The table lists the defect formation energy, outward shift of the neighbours and maximum shift of a host atom of 11 gallium vacancies, calculated with MACE-MPA-0 in MACE.

```json
[
  {"crystal": "GaInSbP", "crystal structure": "R3m", "defect": "Ga vacancy, −0.75% biaxial strain in the (0001) plane, cell of 27 atoms", "defect formation energy (eV)": 1.299, "mean outward shift of neighbours (Å)": -0.34, "max. shift of a host atom (Å)": 0.4},
  {"crystal": "Ga2SbAs", "crystal structure": "P-4m2", "defect": "Ga vacancy, cell of 31 atoms", "defect formation energy (eV)": 1.421, "mean outward shift of neighbours (Å)": -0.28, "max. shift of a host atom (Å)": 0.4},
  {"crystal": "Ga2SeS", "crystal structure": "–", "defect": "Ga vacancy (next to 1 Ga, 2 S and 1 Se), sheet, cell of 35 atoms", "defect formation energy (eV)": 2.178, "mean outward shift of neighbours (Å)": -0.28, "max. shift of a host atom (Å)": 1.3},
  {"crystal": "AlGa7As8", "crystal structure": "Cm", "defect": "Ga vacancy (site 4 of 5), cell of 31 atoms", "defect formation energy (eV)": 2.484, "mean outward shift of neighbours (Å)": -0.26, "max. shift of a host atom (Å)": 0.3},
  {"crystal": "GaInAsP", "crystal structure": "Pm", "defect": "Ga vacancy (site 3 of 3), cell of 23 atoms", "defect formation energy (eV)": 2.822, "mean outward shift of neighbours (Å)": -0.15, "max. shift of a host atom (Å)": 0.3},
  {"crystal": "GaAlP2", "crystal structure": "P-4m2", "defect": "Ga vacancy, cell of 31 atoms", "defect formation energy (eV)": 2.943, "mean outward shift of neighbours (Å)": -0.13, "max. shift of a host atom (Å)": 0.1},
  {"crystal": "GaIn3N4", "crystal structure": "Pm", "defect": "Ga vacancy, cell of 31 atoms", "defect formation energy (eV)": 5.273, "mean outward shift of neighbours (Å)": 0.30, "max. shift of a host atom (Å)": 0.4},
  {"crystal": "AlGaCu2O4", "crystal structure": "P-3m1", "defect": "Ga vacancy, cell of 31 atoms", "defect formation energy (eV)": 6.061, "mean outward shift of neighbours (Å)": 0.11, "max. shift of a host atom (Å)": 0.1},
  {"crystal": "Al2GaInN4", "crystal structure": "Cm", "defect": "Ga vacancy (site 2 of 2), cell of 31 atoms", "defect formation energy (eV)": 6.852, "mean outward shift of neighbours (Å)": 0.27, "max. shift of a host atom (Å)": 0.4},
  {"crystal": "AlGaInN3", "crystal structure": "Pmm2", "defect": "Ga vacancy, cell of 23 atoms", "defect formation energy (eV)": 7.303, "mean outward shift of neighbours (Å)": 0.19, "max. shift of a host atom (Å)": 0.2},
  {"crystal": "GaAgO2", "crystal structure": "R-3m", "defect": "Ga vacancy, cell of 27 atoms", "defect formation energy (eV)": 7.467, "mean outward shift of neighbours (Å)": 0.24, "max. shift of a host atom (Å)": 0.2}
]
```

Values of the outward shift of the neighbours lie between -0.34 Å, for the Ga vacancy in GaInSbP, and 0.30 Å, for the Ga vacancy in GaIn3N4. Where the defect formation energy is higher, the outward shift of the neighbours is usually larger too. The Ga vacancy in AlGaInN3 departs from this trend. Its defect formation energy is higher than that of the Ga vacancy in GaIn3N4 (7.303 eV against 5.273 eV), yet its outward shift of the neighbours is smaller (0.19 Å against 0.30 Å). Crystals that contain nitrogen, 3 in number, have a mean outward shift of the neighbours of 0.25 Å, whereas the others have one of -0.14 Å. Defect energies are for neutral defects, with atoms exchanged with the pure elements.